### Volume per atom and maximum zone-centre phonon frequency without LO shift in crystals of space group Amm2

This table covers 20 crystals of space group Amm2. For each, it gives the volume per atom and maximum zone-centre phonon frequency without LO shift. We calculated them with PET-MAD-S 1.6 in UPET 0.3.1.

| crystal | volume per atom (Å³) | max. phonon at Γ, no LO shift (cm⁻¹) |
|---|---|---|
| NaLiB2H8 | 8.80 | 2514.7 |
| MgCuH3F | 9.52 | 1437.2 |
| NaLiB2F8 | 10.95 | 1084.3 |
| Sc3Al2BN6 | 11.19 | 962.5 |
| GaB3P2N2 | 10.41 | 899.1 |
| VInPb2O6 | 14.30 | 840.7 |
| Al5GaN6 | 9.99 | 833.8 |
| In2W2BC | 14.60 | 636.9 |
| AlGa2In3N6 | 10.89 | 634.7 |
| Hf2TiMoN2 | 13.66 | 625.0 |
| KNa2S3 | 25.08 | 489.2 |
| AlGa3SbP3 | 22.40 | 444.3 |
| SrLaAuSi3 | 22.98 | 425.6 |
| BeHg2 | 21.10 | 404.0 |
| Ti4Cu3Ag | 14.84 | 312.2 |
| ZnHg3S4 | 24.33 | 300.3 |
| TiTaNb5Ru7 | 15.71 | 249.1 |
| AgRu5WMo | 14.29 | 248.7 |
| Ga4Ag3 | 17.54 | 196.4 |
| SrCdSn2 | 30.79 | 171.5 |

In this table, the maximum zone-centre phonon frequency without LO shift of NaLiB2H8 is the highest, at 2514.7 cm⁻¹. That of SrCdSn2 is the lowest, at 171.5 cm⁻¹. There is an inverse trend between the maximum zone-centre phonon frequency without LO shift and the volume per atom. Crystals with a higher maximum zone-centre phonon frequency without LO shift mostly show a smaller volume per atom.

KNa2S3 and AgRu5WMo break the pattern. The maximum zone-centre phonon frequency without LO shift is 489.2 cm⁻¹ for KNa2S3 and 248.7 cm⁻¹ for AgRu5WMo. The volume per atom is 25.08 Å³ for KNa2S3 and 14.29 Å³ for AgRu5WMo, so that of KNa2S3 is larger. A mean maximum zone-centre phonon frequency without LO shift of 1362.7 cm⁻¹ holds for the 3 crystals that contain sodium. The other crystals have a mean maximum zone-centre phonon frequency without LO shift of 566.0 cm⁻¹.

Some of these crystals exist only on paper. Calculations of this kind do not show which of them can be made.